## Defect formation energy and maximum shift of a host atom in point defects in crystals that contain aluminium

MACE calculations with MACE-MPA-0 provided the defect formation energy and maximum shift of a host atom of the 18 point defects in crystals that contain aluminium in the table.

```
crystal,crystal structure,defect,defect formation energy (eV),max. shift of a host atom (Å)
Al5CuWMo,P4/mmm,"W-on-Mo antisite, cell of 32 atoms",0.48,0.03
Al2CoRh,P4/mmm,"Co vacancy, cell of 31 atoms",1.12,0.05
AlIn2AsP2,P-3m1,"P-on-As antisite, cell of 24 atoms",0.06,0.06
Al2AsP,P3m1,"As-on-P antisite, +1.2% biaxial strain in the (0001) plane, cell of 36 atoms",0.22,0.08
Al3Co2Ni,P-3m1,"Co vacancy, cell of 35 atoms",0.95,0.08
Al2CuS4,–,"Cu-on-Al antisite (4-fold site), sheet, cell of 28 atoms",1.61,0.10
Al2CdSe4,spinel,"Cd vacancy, cell of 27 atoms",1.86,0.10
AlInSbP,P-4m2,"In-on-Sb antisite, cell of 32 atoms",1.13,0.12
MgAl2O4,spinel,"Mg vacancy, cell of 27 atoms",8.74,0.12
AlIn2As3,Imm2,"Cu interstitial, cell of 31 atoms",1.24,0.13
Al3NiAg2,P4/mmm,"H interstitial, cell of 25 atoms",0.83,0.13
AlAs,I-4m2,"Al interstitial, −1% biaxial strain in the (001) plane, cell of 33 atoms",2.05,0.19
Al4AsP3,Pm,"Al-on-P antisite (site 1 of 3), cell of 32 atoms",3.04,0.19
AlGa5N6,P31m,"Ga vacancy (site 2 of 2), cell of 35 atoms",6.26,0.21
Al2Ga2SiO8,C2/m,"O vacancy (next to 1 Al and 2 Si), cell of 38 atoms",6.24,0.23
Y3Al2InN6,P31m,"N vacancy (next to 1 In and 3 Y), cell of 35 atoms",2.11,0.27
Al2GaAs2P,P3m1,"As vacancy (next to 4 Al), cell of 23 atoms",3.36,0.37
Al2Ga2Sb3P,R3m,"P vacancy, cell of 31 atoms",1.87,1.54
```

Crystals with a higher defect formation energy generally have a larger maximum shift of a host atom as well. Contrary to this tendency, the maximum shift of a host atom of the Mg vacancy in MgAl2O4 (0.12 Å) is smaller than that of the P vacancy in Al2Ga2Sb3P (1.54 Å), even though the defect formation energy of the Mg vacancy in MgAl2O4 (8.74 eV) is higher than that of the P vacancy in Al2Ga2Sb3P (1.87 eV). In addition, the Cu-on-Al antisite in Al2CuS4 has a higher defect formation energy than the H interstitial in Al3NiAg2 (1.61 eV and 0.83 eV, respectively) but a smaller maximum shift of a host atom (0.10 Å and 0.13 Å, respectively), which constitutes a further exception. For the 4 crystals that contain gallium, the defect formation energy averages 4.43 eV. The remaining crystals average 1.82 eV. Only neutral defects are treated, and the energies assume that atoms are exchanged with the pure elements.